The 15 point defects in crystals that contain tungsten considered here were each calculated with PBE, using the unnamed plane-wave code, and their outward shift of the neighbours, density of states near the Fermi level, defect formation energy and maximum shift of a host atom are collected in the table.

| crystal | crystal structure | defect | mean outward shift of neighbours (Å) | DOS within 0.4 eV of the Fermi level (states/eV per atom) | defect formation energy (eV) | max. shift of a host atom (Å) |
|---|---|---|---|---|---|---|
| ZrHfTi2W8 | P3m1 | Zr-on-Ti antisite (next to 1 Hf, 3 Ti and 12 W), cell of 36 atoms | 0.017 | 0.579 | -0.5 | 0.022 |
| HfTi5W2C8 | C2/m | Ti vacancy (site 3 of 3), cell of 31 atoms | 0.091 | 0.318 | 7.9 | 0.109 |
| TiW7 | P2/m | W vacancy (site 3 of 4), cell of 31 atoms | -0.042 | 0.656 | 3.9 | 0.062 |
| TaW | Cmmm | Ta vacancy, cell of 31 atoms | -0.079 | 0.740 | 3.5 | 0.101 |
| Ti3WC4 | R-3m | C vacancy (next to 3 Ti and 3 W), cell of 31 atoms | 0.062 | 0.278 | 0.1 | 0.071 |
| IrWO5 | Amm2 | O vacancy (next to 2 Ir and 1 W), cell of 27 atoms | -0.153 | 0.311 | 2.2 | 0.233 |
| Ni3W2Si | P6_3/mmc | Si-on-Ni antisite, cell of 36 atoms | 0.005 | 0.794 | -1.0 | 0.090 |
| Hf2TiWC4 | C2/m | Ti-on-Hf antisite, cell of 32 atoms | -0.045 | 0.307 | 0.2 | 0.047 |
| WMoN2 | Imm2 | W-on-Mo antisite, cell of 32 atoms | -0.029 | 0.546 | 0.5 | 0.032 |
| WMoSi3Ge | Amm2 | W vacancy, cell of 35 atoms | -0.051 | 0.148 | 2.8 | 0.168 |
| WMoSi2Ge2 | Cm | Ge-on-Si antisite (next to 5 Ge, 2 Mo and 3 W), cell of 36 atoms | 0.023 | 0.199 | 0.6 | 0.029 |
| WMo | Imma | W-on-Mo antisite, cell of 36 atoms | 0.002 | 0.560 | 0.0 | 0.003 |
| Ti3Al2W3C4 | P-3m1 | W vacancy (3-fold site), cell of 47 atoms | -0.015 | 0.350 | 2.4 | 0.089 |
| NbW | Cmmm | Nb vacancy, cell of 31 atoms | -0.072 | 0.733 | 3.5 | 0.104 |
| TiCuW | P3m1 | W-on-Ti antisite, cell of 27 atoms | -0.005 | 1.013 | -0.1 | 0.047 |

The W-on-Ti antisite in TiCuW shows the highest density of states near the Fermi level in the set, 1.013 states/eV per atom, while the lowest density of states near the Fermi level, 0.148 states/eV per atom, is found for the W vacancy in WMoSi3Ge. Within this set, the defect formation energy offers no reliable guide to the density of states near the Fermi level. Averaged over the 4 crystals that contain carbon, the density of states near the Fermi level is 0.313 states/eV per atom. The remaining crystals average 0.571 states/eV per atom. Only neutral defects are considered, and the energies refer to exchange of atoms with the pure elements.